**Outward shift of the neighbours and gap between filled and empty levels of point defects in crystals that contain sulfur**

This table collects outward shift of the neighbours and gap between filled and empty levels for 8 point defects in crystals that contain sulfur, each calculated with r2SCAN in the unnamed plane-wave code.

| crystal | crystal structure | defect | mean outward shift of neighbours (Å) | gap between filled and empty levels (eV) |
|---|---|---|---|---|
| Hf3Se2S4 | – | Se vacancy, sheet, cell of 26 atoms | 0.311 | 0.0 |
| Tl3AsSe2S | Cm | Tl-on-As antisite, cell of 28 atoms | 0.300 | 0.7 |
| Ge4Te3S | Cm | Te-on-Ge antisite (site 2 of 3), cell of 32 atoms | 0.141 | 0.0 |
| Y2CS | R-3m | Y vacancy, cell of 27 atoms | 0.141 | 0.0 |
| Sn3Pb3Se5S | P3m1 | Sn vacancy (site 1 of 3), cell of 35 atoms | 0.087 | 0.0 |
| WMoS4 | – | W-on-Mo antisite, sheet, cell of 36 atoms | -0.003 | 1.7 |
| Zn3Hg2S5 | R3m | S vacancy (site 4 of 5), cell of 29 atoms | -0.069 | 0.8 |
| Y4Te4SeS | Imm2 | Se-on-Te antisite (5-fold site), cell of 30 atoms | -0.107 | 1.0 |

Crystals with a larger gap between filled and empty levels mostly have a smaller outward shift of the neighbours. The Tl-on-As antisite in Tl3AsSe2S and the Sn vacancy in Sn3Pb3Se5S go against this: the Tl-on-As antisite in Tl3AsSe2S has the larger gap between filled and empty levels of the two (0.7 eV against 0.0 eV), yet its outward shift of the neighbours is larger, 0.300 Å against 0.087 Å.